### A table of crystals that contain phosphorus with their net spin moment per atom and formation energy

We start from a table of 9 crystals that contain phosphorus. The columns give the net spin moment per atom and formation energy, which were obtained from PBE calculations run in VASP. Unlike the other columns, the mean atomic mass was not calculated with the method above but worked out from the formula.

| crystal | net moment per atom (μB) | formation energy (eV/atom) | mean atomic mass (u) |
|---|---|---|---|
| Ni6Si4P (P2_1/m) | 0.000 | −0.47 | 45.04 |
| Y2CoNi11P7 (Pm) | 0.000 | −0.79 | 52.34 |
| BaCo4P12 (Im-3) | 0.000 | −0.54 | 43.81 |
| Na3VP2 (Ibam) | 0.029 | −0.44 | 30.31 |
| Ba4Li3Co2P6 (Cmcm) | 0.054 | −0.69 | 58.26 |
| Ta5Fe4P4 (I4/m) | 0.177 | −0.73 | 96.31 |
| MnAs2P2 (C2/c) | 0.200 | −0.19 | 53.35 |
| Rb5FeP2 (P6_3/mmc) | 0.396 | −0.09 | 68.14 |
| LiNd2AgP4 (P-4m2) | 0.734 | −0.88 | 65.90 |

Now compare net spin moment per atom with mean atomic mass. On the whole, the crystals with a larger net spin moment per atom are also the ones whose mean atomic mass is higher. A departure from this is found for Na3VP2 and Ni6Si4P. Although the net spin moment per atom of Na3VP2 is larger (0.029 μB versus 0.000 μB), its mean atomic mass is lower (30.31 u versus 45.04 u). Splitting the table helps here. The 3 crystals that contain cobalt average 0.018 μB in net spin moment per atom, while the rest average 0.256 μB.